Effective hole mass and minimum direct gap for crystals that contain oxygen

The table below gives the effective hole mass and minimum direct gap of 11 crystals that contain oxygen, which I calculated with PBE in CP2K 2026.2. The crystal structures were relaxed beforehand with rVV10.

| crystal | hole mass (mₑ) | minimum direct gap (eV) |
|---|---|---|
| MgHfGe2O5 (P3m1) | 4.5 | 0.856 |
| WMoO6 (P2_1/m) | 1.8 | 2.171 |
| CrMo3O12 (Pm) | 1.8 | 1.306 |
| BaSnO2 (Cmc2_1) | 0.6 | 1.312 |
| TaSn2BiO6 (Pmm2) | 1.4 | 1.694 |
| CrMoO6 (P2_1/m) | 2.1 | 1.612 |
| TaPb2BiO6 (Pmm2) | 1.3 | 1.614 |
| HfGe3Sn2O9 (P4mm) | 1.7 | 2.068 |
| HfPtPbO4 (I4mm) | 0.5 | 0.667 |
| HfTi2Ge3O9 (P4mm) | 0.7 | 2.595 |
| Ba2TaBiO6 (Pmm2) | 1.0 | 2.220 |

I see no clear relation between effective hole mass and minimum direct gap in this table. The minimum direct gap is largest for HfTi2Ge3O9 and smallest for HfPtPbO4.